Using optB88-vdW in CP2K, we calculated the density and volume per atom of 10 crystals of space group P6/mmm, and the results are listed below. Unlike the other columns, the mean atomic mass comes straight from the formula rather than from the calculations.

```
crystal,density (g/cm³),mean atomic mass (u),volume per atom (Å³)
TaB2,12.19,68,9.2
WSe3,5.32,105,32.9
ZrB2,6.06,38,10.3
AlB2,3.13,16,8.6
ZrP2,5.04,51,16.8
NbB2,6.74,38,9.4
CaCd2,5.55,88,26.4
LaPt5,16.07,186,19.2
Hg,11.32,201,29.4
VB2,5.10,24,7.9
```

There is a general tendency for the volume per atom to be larger in crystals whose mean atomic mass is higher. Exceptions exist. For TaB2, the mean atomic mass is 68 u and the volume per atom 9.2 Å³, for ZrB2 they are 38 u and 10.3 Å³, so the mean atomic mass of TaB2 is higher while its volume per atom is smaller. Consider the series VB2 7.9 Å³, NbB2 9.4 Å³, TaB2 9.2 Å³, where one element moves down its group. The volume per atom changes direction along the way.